The table lists the bulk modulus, mean nearest-neighbour distance, Poisson's ratio and Debye temperature of 14 crystals of space group P4/mmm that contain sulfur, calculated with r2SCAN in the unnamed plane-wave code.

```
crystal,bulk modulus (GPa),mean nearest-neighbour distance (Å),Poisson's ratio,elastic Debye temperature (K)
TiSF2,105,2.04,0.274,570.4
SrCaS2,56,2.94,0.222,392.3
Ge2SeS,65,2.76,0.187,378.2
HfSF2,103,2.15,0.297,378.1
Cd2SO,103,2.52,0.314,330.5
GaInS2,69,2.70,0.316,291.7
LaSc2S4Cl,59,2.55,0.365,272.4
Sn3PbSeS3,58,2.95,0.269,258.1
LaSc2S4Br,57,2.58,0.366,253.8
PbSnS2,58,2.95,0.269,252.2
Sn3PbSe2S2,56,2.98,0.267,249.3
Sn3PbSe3S,55,3.00,0.265,241.8
LaSc2S4I,54,2.61,0.365,236.8
Pb2SeS,54,3.04,0.265,214.3
```

The bulk modulus drops steadily as one element is replaced by the next heavier member of its group (LaSc2S4Cl 59 GPa, LaSc2S4Br 57 GPa, LaSc2S4I 54 GPa). The bulk modulus mostly follows the Debye temperature, being higher in crystals whose Debye temperature is higher. Against this, SrCaS2 has a higher Debye temperature than LaSc2S4Cl (392.3 K against 272.4 K) but a lower bulk modulus (56 GPa against 59 GPa). Similar Debye temperature does not imply similar bulk modulus: Ge2SeS and HfSF2 have 378.2 K and 378.1 K but 65 GPa and 103 GPa.